This table gives calculated values of the distance to the site's neighbours and change in volume per atom for 17 point defects in crystals that contain titanium, with every calculation done in the unnamed plane-wave code at the r2SCAN level.

```
crystal     crystal structure                      defect  mean distance to neighbours (Å)  change in volume (%)
Ti2InN               P6_3/mmc  Ga-doped, cell of 32 atoms                           2.9876                  -1.2
Ti2GaPt2Sb              I-42d  Sc-doped, cell of 24 atoms                           2.9188                   1.2
TiAu2                  I4/mmm  Pt-doped, cell of 27 atoms                           2.8012                  -0.6
TiVSiGe                  Pmm2  Ta-doped, cell of 32 atoms                           2.7981                   0.5
Ti2CN                    Pmmn                      25% Pb                           2.7650                  35.4
TiW7                     Cmmm                    3.57% Ta                           2.7556                   0.3
HfTiSi2                Pmn2_1  Ge-doped, cell of 32 atoms                           2.6620                   0.5
TiS                 NiAs type  Cl-doped, cell of 36 atoms                           2.5712                   0.3
Ti3Se4                 P6_3/m   S-doped, cell of 28 atoms                           2.4601                  -0.7
BaTiO3                   Amm2  As-doped, cell of 40 atoms                           2.3817                   5.9
TiTaC                    Imma  Sc-doped, cell of 24 atoms                           2.2659                   1.6
Hf3Ti3C2N4                 Cm  Zr-doped, cell of 36 atoms                           2.2563                   1.3
TiTaC2                   Pmmn  Hf-doped, cell of 32 atoms                           2.2425                   1.3
HfTi3O8                    Cm  Bi-doped, cell of 36 atoms                           2.1744                   3.9
Ti2O                CdI2 type                     11.1% N                           2.0957                   0.2
Ba2ZrTiO6                Amm2  Ga-doped, cell of 40 atoms                           1.9405                  -0.1
La2Ti2O7               Cmc2_1  Fe-doped, cell of 44 atoms                           1.9184                  -0.7
```

The change in volume per atom does not follow the distance to the site's neighbours in any obvious pattern across this set of crystals. The two ends of the range of change in volume per atom are Ti2CN with 25% Pb, with the largest change in volume per atom of 35.4 %, and Ga-doped Ti2InN, with the smallest change in volume per atom of -1.2 %. Although the distance to the site's neighbours of Pt-doped TiAu2 (2.8012 Å) is almost equal to that of Ti2CN with 25% Pb (2.7650 Å), the two crystals differ clearly in change in volume per atom, with -0.6 % and 35.4 %. A mean change in volume per atom of 11.8 % is found for the 3 crystals that contain nitrogen, against 1.0 % for all the others.